The table lists minimum optical phonon frequency and maximum zone-centre phonon frequency without LO shift for 10 crystals that contain tin. All values were calculated with PBE+D3(BJ) in SIESTA.

\begin{tabular}{lrrr}
\hline
crystal & structure & min. optical phonon at Γ (cm⁻¹) & max. phonon at Γ, no LO shift (cm⁻¹) \\
\hline
SiSnC2 & P6\_3mc & 85 & 878 \\
Si3SnC4 & Pmm2 & 169 & 857 \\
MgSnN2 & R3m & 109 & 644 \\
MgSnN2 & P3m1 & 123 & 642 \\
BaSnO3 & cubic perovskite & 119 & 597 \\
Mg3SnO4 & Cmmm & 104 & 550 \\
ZnSnN2 & R-3m & 97 & 540 \\
ZnSn3O4 & Pmm2 & 57 & 517 \\
KAgSnF6 & F-43m & -84 & 512 \\
SnPbO2 & P4/nmm & 29 & 474 \\
\hline
\end{tabular}

The minimum optical phonon frequency and the maximum zone-centre phonon frequency without LO shift tend to rise together. Crystals with a higher minimum optical phonon frequency mostly have a higher maximum zone-centre phonon frequency without LO shift. The trend fails for BaSnO3 and SiSnC2. By minimum optical phonon frequency, BaSnO3 is ahead: 119 cm⁻¹ against 85 cm⁻¹. By maximum zone-centre phonon frequency without LO shift, the result is lower for BaSnO3: 597 cm⁻¹ against 878 cm⁻¹. At the top of the maximum zone-centre phonon frequency without LO shift range is SiSnC2, with 878 cm⁻¹. At the bottom is SnPbO2, with 474 cm⁻¹.

In the table below, a negative frequency denotes an imaginary one. A structure with an imaginary frequency is not stable in this form.